**Results for films that contain titanium: work function, density of states near the Fermi level and mean nearest-neighbour distance**

The table lists 14 films that contain titanium with their work function, density of states near the Fermi level and mean nearest-neighbour distance. All values were calculated with PBE in VASP 6.6.1.

<table>
<tr><th>crystal</th><th>crystal structure</th><th>film</th><th>work function (eV)</th><th>DOS within 0.2 eV of the Fermi level (states/eV per atom)</th><th>mean nearest-neighbour distance (Å)</th></tr>
<tr><td>Ti2Ni(111)</td><td>–</td><td>10 Å, Ti at the surface</td><td>2.96</td><td>1.8</td><td>2.510</td></tr>
<tr><td>HfTi3(110)</td><td>Pmmm</td><td>4.9 Å</td><td>4.03</td><td>1.8</td><td>2.657</td></tr>
<tr><td>TiTa2Mo3(100)</td><td>–</td><td>10 Å, Ti at the surface</td><td>3.62</td><td>1.2</td><td>2.695</td></tr>
<tr><td>Ti4Co(10-10)</td><td>–</td><td>13 Å, Co at the surface</td><td>4.28</td><td>1.2</td><td>2.597</td></tr>
<tr><td>TiCu(100)</td><td>–</td><td>8 Å, Cu at the surface</td><td>3.55</td><td>1.0</td><td>2.579</td></tr>
<tr><td>Ti2W7(001)</td><td>–</td><td>14 Å, Ti at the surface</td><td>3.48</td><td>0.8</td><td>2.731</td></tr>
<tr><td>TiAs(11-20)</td><td>P6_3/mmc</td><td>9.1 Å</td><td>4.23</td><td>0.8</td><td>2.499</td></tr>
<tr><td>Ti2N(001)</td><td>I4_1/amd</td><td>6.7 Å</td><td>3.52</td><td>0.7</td><td>2.054</td></tr>
<tr><td>TiBeCo2(110)</td><td>Heusler</td><td>7.9 Å</td><td>4.45</td><td>0.7</td><td>2.347</td></tr>
<tr><td>TiNiSi(100)</td><td>Pnma</td><td>12.3 Å</td><td>4.69</td><td>0.6</td><td>2.387</td></tr>
<tr><td>ZrTiSi2(100)</td><td>Pmn2_1</td><td>5.6 Å</td><td>3.87</td><td>0.5</td><td>2.503</td></tr>
<tr><td>TiNiSi2(100)</td><td>–</td><td>8 Å, Ti at the surface</td><td>4.29</td><td>0.5</td><td>2.403</td></tr>
<tr><td>TiSi2(001)</td><td>Cmcm</td><td>7.2 Å</td><td>4.43</td><td>0.5</td><td>2.466</td></tr>
<tr><td>Ti4NbN5(001)</td><td>Immm</td><td>22.8 Å</td><td>3.04</td><td>0.5</td><td>2.091</td></tr>
</table>

The mean nearest-neighbour distance ranges from 2.054 Å for Ti2N(001) to 2.731 Å for Ti2W7(001). As a tendency, the mean nearest-neighbour distance is larger in crystals whose density of states near the Fermi level is higher. An exception to the trend: Ti2Ni(111) has a higher density of states near the Fermi level than Ti2W7(001) (1.8 states/eV per atom against 0.8 states/eV per atom), but a smaller mean nearest-neighbour distance (2.510 Å against 2.731 Å).